## Calculated maximum atomic spin moment and mean nearest-neighbour distance for films that contain rhodium

Calculations with PBEsol in VASP 6.6.1 provide the maximum atomic spin moment and mean nearest-neighbour distance of the 9 films that contain rhodium compiled below.

```
crystal          crystal structure                     film  max. spin moment of an atom (μB)  mean nearest-neighbour distance (Å)
MnRh2Ge(110)               Heusler                    6.4 Å                              3.83                                2.531
EuRh2As2(100)               I4/mmm                    4.0 Å                              6.51                                2.480
TiFeRh2(110)                     –   8 Å, Ti at the surface                              2.96                                2.572
CoNi2Cu2Rh(100)                  –  12 Å, Rh at the surface                              1.67                                2.426
MnRh(110)                CsCl type                    4.2 Å                              3.62                                2.545
Co2Rh3(111)                      –  11 Å, Co at the surface                              1.90                                2.535
Ni2Cu2Rh(001)                    –  12 Å, Rh at the surface                              0.51                                2.469
Co2PdRh(001)                     –   9 Å, Rh at the surface                              1.93                                2.479
VRh2Sn(100)                 I4/mmm                    4.0 Å                              0.00                                2.580
```

The mean nearest-neighbour distance ranges from 2.426 Å for CoNi2Cu2Rh(100) to 2.580 Å for VRh2Sn(100). Within the present data, the mean nearest-neighbour distance gives no clear indication of the maximum atomic spin moment. EuRh2As2(100) and Co2PdRh(001) have nearly the same mean nearest-neighbour distance (2.480 Å and 2.479 Å), but their maximum atomic spin moment differs clearly: 6.51 μB against 1.93 μB.